**Crystals of space group R-3m: mean nearest-neighbour distance, density of states near the Fermi level and degree of spin polarisation near the Fermi level**

The table below lists mean nearest-neighbour distance, density of states near the Fermi level and degree of spin polarisation near the Fermi level for 6 crystals of space group R-3m, calculated with PBE in GPAW 26.7.0.

```json
[
  {"crystal": "FePd", "mean nearest-neighbour distance (Å)": 2.684, "DOS within 0.2 eV of the Fermi level (states/eV per atom)": 0.920, "degree of spin polarisation (%)": 69},
  {"crystal": "Mn3Fe5Pt2", "mean nearest-neighbour distance (Å)": 2.448, "DOS within 0.2 eV of the Fermi level (states/eV per atom)": 1.467, "degree of spin polarisation (%)": 0},
  {"crystal": "Y2Al3Fe", "mean nearest-neighbour distance (Å)": 2.853, "DOS within 0.2 eV of the Fermi level (states/eV per atom)": 0.855, "degree of spin polarisation (%)": 25},
  {"crystal": "NaVS2", "mean nearest-neighbour distance (Å)": 2.557, "DOS within 0.2 eV of the Fermi level (states/eV per atom)": 1.068, "degree of spin polarisation (%)": 100},
  {"crystal": "FeNi4Ru3", "mean nearest-neighbour distance (Å)": 2.587, "DOS within 0.2 eV of the Fermi level (states/eV per atom)": 1.453, "degree of spin polarisation (%)": 15},
  {"crystal": "CoCu", "mean nearest-neighbour distance (Å)": 2.505, "DOS within 0.2 eV of the Fermi level (states/eV per atom)": 0.924, "degree of spin polarisation (%)": 64}
]
```

- There is a tendency for the mean nearest-neighbour distance to go down as the density of states near the Fermi level goes up, with some exceptions.
- Compare FeNi4Ru3 and CoCu: density of states near the Fermi level 1.453 states/eV per atom and 0.924 states/eV per atom, mean nearest-neighbour distance 2.587 Å and 2.505 Å. Here the crystal with the higher density of states near the Fermi level has the larger mean nearest-neighbour distance, against the trend.
- The mean nearest-neighbour distance is largest for Y2Al3Fe, with 2.853 Å, and smallest for Mn3Fe5Pt2, with 2.448 Å.